# Calculated mean nearest-neighbour distance, elastic constant C11 and maximum zone-centre phonon frequency without LO shift: crystals of space group R-3m that contain nitrogen

For 15 crystals of space group R-3m that contain nitrogen, we calculated the mean nearest-neighbour distance, elastic constant C11 and maximum zone-centre phonon frequency without LO shift with PBE, using the unnamed code. The results are collected in the table.

```
crystal   mean nearest-neighbour distance (Å)  C11 (GPa)  max. phonon at Γ, no LO shift (cm⁻¹)
Y2CN                                     2.48     228.39                                527.41
GeSnN2                                   2.32     260.89                                440.40
LaY4N5                                   2.48     286.63                                530.32
ZrGeN2                                   2.30     299.70                                525.31
Y2ScGaN4                                 2.30     309.33                                588.54
HfGeN2                                   2.29     312.43                                550.52
Y2ScInN4                                 2.36     323.95                                567.49
Y2ScAlN4                                 2.28     325.19                                626.94
Zr3Ge3N8                                 2.00     332.70                                741.05
Hf3Ge3N8                                 2.00     356.98                                757.39
Sc4AlN5                                  2.21     414.31                                677.74
RuMoN2                                   2.15     452.89                                472.57
Ti2Nb3N5                                 2.16     477.73                                550.10
HfTi4N5                                  2.15     491.44                                575.96
Nb5C2N3                                  2.21     497.03                                656.63
```

Of all crystals in the table, Nb5C2N3 has the highest elastic constant C11 (497.03 GPa), and Y2CN has the lowest elastic constant C11 (228.39 GPa). On the whole, the elastic constant C11 falls as the mean nearest-neighbour distance rises: where the mean nearest-neighbour distance is larger, the elastic constant C11 is mostly lower. Not every pair fits. Take Nb5C2N3 (mean nearest-neighbour distance 2.21 Å, elastic constant C11 497.03 GPa) and Zr3Ge3N8 (mean nearest-neighbour distance 2.00 Å, elastic constant C11 332.70 GPa): Nb5C2N3 has the larger mean nearest-neighbour distance, yet its elastic constant C11 is higher. If you split the table into the 5 crystals that contain yttrium and the rest, the mean elastic constant C11 is 294.70 GPa for the first group and 389.61 GPa for the second.